The density of states near the Fermi level, band gap and surface energy below were calculated for 12 films with (110) faces with r2SCAN, using GPAW.

| crystal | crystal structure | film | DOS within 0.2 eV of the Fermi level (states/eV per atom) | band gap (eV) | surface energy (J/m²) |
|---|---|---|---|---|---|
| VWSi4(110) | C2/m | 5.9 Å | 0.602 | 0.00 | 2.315 |
| Cs2WCl6(110) | Fm-3m | 7.2 Å | 1.595 | 0.00 | 0.127 |
| Ti2CuRu(110) | P4/mmm | 6.5 Å | 0.909 | 0.00 | 2.082 |
| YAg(110) | CsCl type | 7.6 Å | 0.871 | 0.00 | 1.094 |
| NiSi(110) | P2_13 | 9.5 Å | 0.370 | 0.00 | 1.014 |
| LiLu2Pt(110) | Heusler | 9.6 Å | 0.895 | 0.00 | 1.143 |
| TaC(110) | zinc blende | 13.6 Å | 0.317 | 0.00 | 2.387 |
| TiTaRu2(110) | P4/mmm | 6.5 Å | 0.735 | 0.00 | 2.457 |
| Cr2In(110) | I4/mmm | 10.6 Å | 0.847 | 0.00 | 1.583 |
| NiRu(110) | P4/mmm | 9.1 Å | 1.421 | 0.00 | 2.756 |
| Cd(110) | I4/mmm | 13.6 Å | 0.293 | 0.00 | 0.345 |
| ScInAu2(110) | Heusler | 9.5 Å | 0.552 | 0.00 | 1.059 |

The highest surface energy belongs to NiRu(110) at 2.756 J/m², the lowest surface energy to Cs2WCl6(110) at 0.127 J/m². Across these crystals, surface energy and density of states near the Fermi level do not follow each other in any clear way. Of the crystals, 3 contain ruthenium. Their mean surface energy is 2.432 J/m², against 1.230 J/m² for the others.